We calculated the minimum direct gap and effective hole mass of 11 crystals that contain nitrogen with PBE. The calculations were run in CP2K. The results are in the table. Before these calculations, the structures had been relaxed with a different method, LDA. The mean atomic mass is fixed by the formula. The calculations do not change it.

| crystal | structure | mean atomic mass (u) | minimum direct gap (eV) | hole mass (mₑ) |
|---|---|---|---|---|
| AlGaIn4N6 | P3m1 | 53.3 | 0.40 | 0.2 |
| YGaBiN3 | P3m1 | 68.3 | 0.56 | 0.3 |
| Sc3AlIn2N6 | C2/m | 39.6 | 0.94 | 0.3 |
| LuScAlN3 | Imm2 | 48.2 | 1.13 | 0.4 |
| Sc5GaN6 | P-62m | 31.5 | 0.79 | 0.4 |
| YScAlN3 | Imm2 | 33.8 | 1.02 | 0.4 |
| YSc3In2N6 | C2/m | 44.8 | 0.64 | 0.5 |
| Sc3GaIn2N6 | C2/m | 43.2 | 0.85 | 0.6 |
| Sc4GaN5 | R-3m | 32.0 | 1.30 | 0.7 |
| Al4GaInN6 | P3m1 | 31.4 | 1.63 | 0.8 |
| SiGeN2O | Cm | 28.9 | 3.78 | 2.7 |

Crystals with a larger minimum direct gap mostly have a larger effective hole mass as well. This is a trend, not a strict rule. Compare Sc3AlIn2N6 with YSc3In2N6. The minimum direct gap is larger for Sc3AlIn2N6 (0.94 eV) than for YSc3In2N6 (0.64 eV). But the effective hole mass of Sc3AlIn2N6 (0.3 mₑ) is smaller than that of YSc3In2N6 (0.5 mₑ). The largest minimum direct gap belongs to SiGeN2O, with 3.78 eV. The smallest minimum direct gap belongs to AlGaIn4N6, with 0.40 eV.